## Computed estimated Vickers hardness and Poisson's ratio for a set of crystals of four elements

The table below lists the estimated Vickers hardness and Poisson's ratio of 13 crystals of four elements. All values were calculated with LDA using GPAW.

| crystal | structure | estimated Vickers hardness (GPa) | Poisson's ratio |
|---|---|---|---|
| GaB2SbAs2 | P3m1 | 11.09 | 0.211 |
| AlGa2P2N | I-4m2 | 8.68 | 0.287 |
| Al4SbAs2P | P-42m | 5.90 | 0.273 |
| AlIn2SbAs2 | P3m1 | 4.11 | 0.299 |
| GaB2SbAs2 | I-4m2 | 11.40 | 0.210 |
| GaInAsP | R3m | 5.80 | 0.278 |
| Ga4SbAs2P | P-42m | 6.41 | 0.259 |
| AlGa2AsP2 | I-4m2 | 7.26 | 0.265 |
| Al2GaAs2P | I-4m2 | 6.68 | 0.269 |
| AlIn2As2P | Cm | 5.21 | 0.288 |
| AlGaAsP | I2_12_12_1 | 6.97 | 0.267 |
| In4SbAs2P | P-42m | 4.04 | 0.303 |
| AlGaIn2Sb4 | P-42m | 3.99 | 0.281 |

The estimated Vickers hardness and the Poisson's ratio tend to move in opposite directions: where the estimated Vickers hardness is higher, the Poisson's ratio is mostly lower. AlGa2P2N and Ga4SbAs2P are one example that goes against this tendency. AlGa2P2N has the higher estimated Vickers hardness (8.68 GPa against 6.41 GPa), but its Poisson's ratio is higher: 0.287 against 0.259. The same kind of exception appears for AlIn2SbAs2 and AlGaIn2Sb4. Although the estimated Vickers hardness of AlIn2SbAs2 (4.11 GPa) is higher than that of AlGaIn2Sb4 (3.99 GPa), the Poisson's ratio of AlIn2SbAs2 (0.299) is higher than that of AlGaIn2Sb4 (0.281). The mean Poisson's ratio is 0.290 for the 5 crystals that contain indium, and 0.255 for those that do not. The Poisson's ratio of In4SbAs2P, 0.303, is the highest in the table, while that of GaB2SbAs2 (I-4m2), 0.210, is the lowest.